## Volume per atom and Young's modulus for a set of crystals of space group Pmm2

Each row of the table is one of 10 crystals of space group Pmm2, and the columns give its volume per atom and Young's modulus. The numbers were calculated in CP2K with LDA.

```
crystal	volume per atom (Å³)	Young's modulus (GPa)
AlGaIn2Sb2As2	27.742	74.31
Zn3HgTe3S	26.525	62.95
AlGaIn2Sb4	30.786	68.90
SiGe2Sn	23.807	112.96
AlGaIn2Bi2As2	28.958	65.68
SiGe	20.606	149.23
Si4Ge6SnPb	22.773	122.73
GeSnTeSe	26.898	47.61
Hg4TeSe3	29.514	39.66
AlBSbAs	20.030	131.19
```

The largest volume per atom here is that of AlGaIn2Sb4, 30.786 Å³, and the smallest is that of AlBSbAs, 20.030 Å³. Across the table, a higher Young's modulus tends to go with a smaller volume per atom. AlGaIn2Sb4 and GeSnTeSe are an example where the tendency fails: the Young's modulus of AlGaIn2Sb4 is higher (68.90 GPa against 47.61 GPa), and still its volume per atom, 30.786 Å³, is larger than the 26.898 Å³ found for GeSnTeSe. If you separate the 3 crystals that contain indium from the others, their mean volume per atom is 29.162 Å³, against 24.308 Å³ for the remainder.